**Elastic constant C44 and elastic constant C12 of crystals of space group I-4**

The table below covers 12 crystals of space group I-4. The elastic constant C44 and elastic constant C12 in it were calculated with PBEsol, using VASP 6.6.1.

\begin{tabular}{lrr}
\hline
crystal & C44 (GPa) & C12 (GPa) \\
\hline
MgHgGe2As4 & 34.96 & 48 \\
InAsS4 & 16.58 & 4 \\
MgHgSn2As4 & 30.08 & 44 \\
Al2CdTe4 & 24.94 & 19 \\
MgHgPb2As4 & 24.11 & 41 \\
AlGa4As5 & 54.09 & 42 \\
Ga4InP5 & 61.53 & 48 \\
Al5BiP4 & 52.32 & 49 \\
Tl2CuAgTe4 & 20.06 & 38 \\
ZnAgPS4 & 24.11 & 23 \\
InPS4 & 18.85 & 5 \\
ZnAl2Se4 & 36.29 & 30 \\
\hline
\end{tabular}

For elastic constant C12, the two ends are Al5BiP4 at 49 GPa and InAsS4 at 4 GPa. Now compare elastic constant C12 with elastic constant C44: crystals with a higher elastic constant C12 mostly have a higher elastic constant C44 too. Not every crystal fits, though. Tl2CuAgTe4 has an elastic constant C12 of 38 GPa against 19 GPa for Al2CdTe4, but its elastic constant C44, at 20.06 GPa, is lower than the 24.94 GPa of Al2CdTe4. Going by the trend, MgHgGe2As4 has the higher elastic constant C12, 48 GPa against 42 GPa for AlGa4As5, so one would expect the usual ordering in elastic constant C44. It does not hold here either, since 34.96 GPa for MgHgGe2As4 is lower than 54.09 GPa for AlGa4As5. Now follow one series down a group of the periodic table: MgHgGe2As4 48 GPa, MgHgSn2As4 44 GPa, MgHgPb2As4 41 GPa. The elastic constant C12 goes down at each step.